For this report I calculated the band gap, volume per atom and density of 8 crystals of two elements, using revPBE+D3(BJ) in CP2K 2026.2, and the results are gathered in the table below. It should be said that the mean atomic mass is taken from the formula and is not an output of the calculations.

```
crystal,band gap (eV),mean atomic mass (u),volume per atom (Å³),density (g/cm³)
SnO2 (I4_1/amd),1.08,50.2,14.2,5.858
BN (zinc blende),4.64,12.4,5.8,3.552
Cu2O (Pn-3m),0.49,47.7,12.9,6.150
InAg3 (Cu3Au type),0.00,109.6,17.5,10.388
BAs (wurtzite),1.18,42.9,13.2,5.372
AlN (WC type),0.21,20.5,8.6,3.979
MgB2 (P6/mmm),0.00,15.3,9.2,2.752
Si3N4 (Fd-3m),3.53,20.0,8.1,4.107
```

The density ranges from 2.752 g/cm³ for MgB2 up to 10.388 g/cm³ for InAg3. There is a general tendency for the density to be higher where the mean atomic mass is higher. SnO2 goes against this. Its mean atomic mass is higher than that of Cu2O (50.2 u against 47.7 u), yet its density is lower (5.858 g/cm³ against 6.150 g/cm³). Although the atoms of SnO2 are heavier, it is the less dense of the two because they take up more room, with a volume per atom of 14.2 Å³ compared with 12.9 Å³ for Cu2O. Density is the mean atomic mass divided by the volume per atom, so this fully accounts for the difference. The 3 crystals that contain nitrogen have a mean density of 3.879 g/cm³, whereas the others have a mean of 6.104 g/cm³.